The table below lists the ionisation energy, band gap and electron affinity of 9 sheets that contain cadmium, calculated with HSE06@PBE in GPAW. Before these calculations, the structures had been relaxed with another method, PBE.

| crystal | ionisation energy (eV) | band gap (eV) | electron affinity (eV) |
|---|---|---|---|
| AlInCdSe4 | 5.532 | 1.20 | 4.3 |
| CdH2O2 | 5.878 | 3.90 | 2.0 |
| CdI2 | 6.998 | 3.35 | 3.6 |
| CdSnCl4 | 7.454 | 3.94 | 3.5 |
| CdBr2 | 8.100 | 4.30 | 3.8 |
| ZnCd2Cl6 | 8.912 | 5.31 | 3.6 |
| MgZnCd2Cl8 | 8.956 | 5.44 | 3.5 |
| CdCl2 | 9.005 | 5.18 | 3.8 |
| CaCdCl4 | 9.031 | 5.38 | 3.7 |

Of all crystals in the table, CaCdCl4 has the highest ionisation energy (9.031 eV), and AlInCdSe4 has the lowest ionisation energy (5.532 eV). As a tendency, a crystal with a larger band gap also has a higher ionisation energy. One exception is CdH2O2, whose band gap of 3.90 eV is larger than the 3.35 eV of CdI2, whilst its ionisation energy, 5.878 eV, is lower than 6.998 eV. CdH2O2 and CdSnCl4 have nearly the same band gap (3.90 eV and 3.94 eV), but their ionisation energy differs clearly: 5.878 eV against 7.454 eV.